### Density of states near the Fermi level and net spin moment per atom, computed for films that contain arsenic

The table lists density of states near the Fermi level and net spin moment per atom for 14 films that contain arsenic. All values were calculated at the r2SCAN level with the unnamed plane-wave code. Before the property calculations, each structure was relaxed with PBEsol.

| crystal | crystal structure | film | DOS within 0.2 eV of the Fermi level (states/eV per atom) | net moment per atom (μB) |
|---|---|---|---|---|
| Th2Co3RuAs4(100) | – | 8 Å, Ru at the surface | 0.5 | 0.065 |
| Th2Co3NiAs4(100) | – | 8 Å, Ni at the surface | 0.5 | 0.082 |
| ThCo2As2(100) | P4/nmm | 6.2 Å | 0.5 | 0.290 |
| LaYMn2As2(100) | – | 8 Å, Y at the surface | 0.9 | 0.708 |
| LaMnAs(100) | – | 8 Å, La at the surface | 0.8 | 0.766 |
| KFe2As2(101) | I4/mmm | 7.1 Å | 0.6 | 0.821 |
| CaFe2As2(100) | I4/mmm | 7.9 Å | 0.5 | 0.909 |
| Ba3Mn6As2P4(101) | – | 11 Å, As at the surface | 0.5 | 0.947 |
| Mn4AsP3(100) | – | 10 Å, As at the surface | 0.4 | 1.150 |
| VMn2CrAs4(010) | – | 12 Å, V at the surface | 0.7 | 1.203 |
| MnCrAs2(010) | – | 12 Å, Cr at the surface | 0.6 | 1.317 |
| BaCr2As2(101) | I4/mmm | 3.8 Å | 0.2 | 1.600 |
| Mn3As2(010) | C2/m | 3.5 Å | 0.7 | 1.969 |
| EuFe2As2(101) | I4/mmm | 11.0 Å | 0.9 | 2.288 |

Net spin moment per atom ranges from 0.065 μB for Th2Co3RuAs4(100) to 2.288 μB for EuFe2As2(101). No clear dependence of density of states near the Fermi level on net spin moment per atom is apparent in these data.